Crystals that contain calcium: computed minimum direct gap and density

Using the unnamed code with PBEsol, the minimum direct gap and density were calculated for 8 crystals that contain calcium, and the table below gives the values.

| crystal | minimum direct gap (eV) | density (g/cm³) |
|---|---|---|
| CaZrS3 (Pnma) | 0.4 | 3.609 |
| CaSnO3 (R-3) | 3.4 | 5.156 |
| CaLa2Se4 (I-42d) | 1.7 | 5.954 |
| CaAl4As4Se (R3m) | 1.1 | 3.552 |
| BaCaTi2O6 (Pm) | 2.3 | 5.075 |
| Ca2MgTeO6 (Fm-3m) | 2.9 | 4.610 |
| Ba2CaZr3O9 (P-3m1) | 3.4 | 5.657 |
| CaSc2ZrO6 (P4/mmm) | 1.4 | 4.309 |

The density spans from 3.552 g/cm³ for CaAl4As4Se up to 5.954 g/cm³ for CaLa2Se4. A tendency can be seen for the minimum direct gap to be larger in crystals whose density is higher. Against this trend, CaLa2Se4 has a higher density than CaSnO3 (5.954 g/cm³ and 5.156 g/cm³), but a minimum direct gap that is smaller, 1.7 eV as opposed to 3.4 eV.